Calculated substitution energy and maximum gap near the Fermi level of bromine-doped crystals

Below are 6 bromine-doped crystals with their substitution energy and maximum gap near the Fermi level. All values were calculated with PBEsol in VASP.

\begin{tabular}{lrrrr}
\hline
crystal & crystal structure & defect & substitution energy (eV) & max. gap near the Fermi level (eV) \\
\hline
LiNbO3 & R3c & Br-doped, cell of 40 atoms & 4.679 & 2.49 \\
ZrTiPb2O6 & I4mm & Br-doped, cell of 30 atoms & 3.928 & 2.22 \\
MgZnS2 & P-4m2 & Br-doped, +1.5\% biaxial strain in the (001) plane, cell of 32 atoms & 1.664 & 2.38 \\
Mg3TeSeS & Imm2 & Br-doped, cell of 30 atoms & 1.498 & 1.72 \\
Sb4Te3S3 & – & Br-doped, sheet, cell of 20 atoms & -0.205 & 0.65 \\
CsI & rock salt & Br-doped, cell of 32 atoms & -0.352 & 3.89 \\
\hline
\end{tabular}

As far as this table goes, knowing the maximum gap near the Fermi level of a crystal tells you little about its substitution energy.

The defect energies are for neutral defects, with atoms exchanged with the pure elements.